### Density of states near the Fermi level and Fermi velocity of crystals of three elements

Here are 10 crystals of three elements. The columns show density of states near the Fermi level and Fermi velocity. These are calculated values. The method is WC, and the program is FLEUR. The crystal structures were relaxed beforehand with PBEsol. The atomic mass column needs no calculation. The formula fixes it.

| crystal | structure | DOS within 0.2 eV of the Fermi level (states/eV per atom) | mean Fermi velocity (×10⁵ m/s) | mean atomic mass (u) |
|---|---|---|---|---|
| ZrTiN2 | P4/mmm | 0.40 | 7.53 | 41.8 |
| MgSiAs2 | R-3m | 0.41 | 6.45 | 50.6 |
| ZrNiSi2 | P4/mmm | 0.48 | 4.71 | 51.5 |
| Zn2CrFe | P4/mmm | 0.76 | 2.38 | 59.7 |
| Li2MgTl | Heusler | 0.31 | 10.02 | 60.6 |
| FeCo2Pd | C2/m | 1.04 | 2.84 | 70.0 |
| Li2AuGe | F-43m | 0.26 | 9.73 | 70.9 |
| LuGaIn2 | P4/mmm | 0.40 | 7.39 | 118.6 |
| TaAgW2 | Cmm2 | 0.59 | 4.94 | 164.1 |
| Pt2RhIr | P3m1 | 1.43 | 3.49 | 171.3 |

Compare the density of states near the Fermi level with the Fermi velocity. Crystals with a higher density of states near the Fermi level mostly have a lower Fermi velocity. This is a tendency, not a rule. Pt2RhIr and Zn2CrFe break this trend. Pt2RhIr has the higher density of states near the Fermi level of the two, 1.43 states/eV per atom against 0.76 states/eV per atom. Yet its Fermi velocity is higher: 3.49 ×10⁵ m/s against 2.38 ×10⁵ m/s. Li2MgTl has the highest Fermi velocity in the table, at 10.02 ×10⁵ m/s. Zn2CrFe has the lowest, at 2.38 ×10⁵ m/s.